Crystals of space group P3_121: volume per atom and density

For 8 crystals of space group P3_121, the table reports the volume per atom and density, computed at the PET-OMat-S+D3(BJ) level in UPET. The mean atomic mass is not a calculated result. It follows directly from the chemical formula.

| crystal | volume per atom (Å³) | density (g/cm³) | mean atomic mass (u) |
|---|---|---|---|
| AlAsO4 | 13.771 | 3.33 | 27.7 |
| Hg3SO6 | 15.058 | 8.05 | 73.0 |
| AlPO4 | 12.939 | 2.61 | 20.3 |
| AlSbO4 | 15.082 | 3.90 | 35.5 |
| SiO2 | 12.647 | 2.63 | 20.0 |
| Se | 25.283 | 5.19 | 79.0 |
| SrLi2SiO4 | 11.256 | 3.57 | 24.2 |
| SiS2 | 20.764 | 2.46 | 30.7 |

A higher mean atomic mass goes, for most of the crystals, with a larger volume per atom. The tendency does not hold for Hg3SO6 and SiS2. Although the mean atomic mass of Hg3SO6 is higher (73.0 u compared with 30.7 u), its volume per atom, 15.058 Å³, is smaller than that of SiS2, 20.764 Å³. Moving down the group gives a volume per atom that increases without exception: AlPO4 12.939 Å³, AlAsO4 13.771 Å³, AlSbO4 15.082 Å³. Values of the volume per atom lie between 11.256 Å³, for SrLi2SiO4, and 25.283 Å³, for Se.